### Longitudinal speed of sound, Young's modulus and formation energy of crystals of four elements

The table below lists the longitudinal speed of sound, Young's modulus and formation energy of 16 crystals of four elements, all calculated with SG4 in VASP 6.6.1.

```
crystal      structure  longitudinal speed of sound (km/s)  Young's modulus (GPa)  formation energy (eV/atom)
Ba2HfSe2S2      I4/mmm                                 4.1                  77.77                      -1.893
Ga2TeSeS            Cc                                 3.2                  43.58                      -0.492
Ga3CuP2S2        P-4m2                                 5.7                 109.01                      -0.449
Ga3CuP2Se2       P-4m2                                 5.1                  98.26                      -0.393
Al4GaAs3P2       I-4m2                                 6.1                 106.03                      -0.379
Al4GaAs3N2       I-4m2                                 6.4                 128.02                      -0.338
Zn2GaAgTe4       I-42m                                 3.6                  52.95                      -0.270
Ga3CuP2Te2       P-4m2                                 4.7                  88.64                      -0.250
InCu2BSe4          I-4                                 4.5                  78.75                      -0.221
Al4GaSb2As3      I-4m2                                 5.1                  86.23                      -0.207
InCdAsTe           R3m                                 3.5                  48.70                      -0.203
GaHgSbSe           R3m                                 3.4                  58.45                      -0.173
GaAgHg2Te4       I-42m                                 3.0                  41.15                      -0.153
GaHgSbTe           R3m                                 3.3                  53.76                      -0.092
AlTlAsP            R3m                                 4.3                  79.84                      -0.064
In4GeSb2Te       I-42m                                 3.5                  49.83                      -0.031
```

The longitudinal speed of sound ranges from 3.0 km/s for GaAgHg2Te4 to 6.4 km/s for Al4GaAs3N2. There is a general tendency in the table for the longitudinal speed of sound to be higher when the Young's modulus is higher. The trend does not hold for GaHgSbTe and InCdAsTe. With 53.76 GPa, GaHgSbTe has the higher Young's modulus (against 48.70 GPa for InCdAsTe), but its longitudinal speed of sound is lower: 3.3 km/s against 3.5 km/s. Another case of this kind is GaHgSbSe compared with Zn2GaAgTe4. Although the Young's modulus of GaHgSbSe (58.45 GPa) is higher than that of Zn2GaAgTe4 (52.95 GPa), the longitudinal speed of sound of GaHgSbSe (3.4 km/s) is lower than that of Zn2GaAgTe4 (3.6 km/s).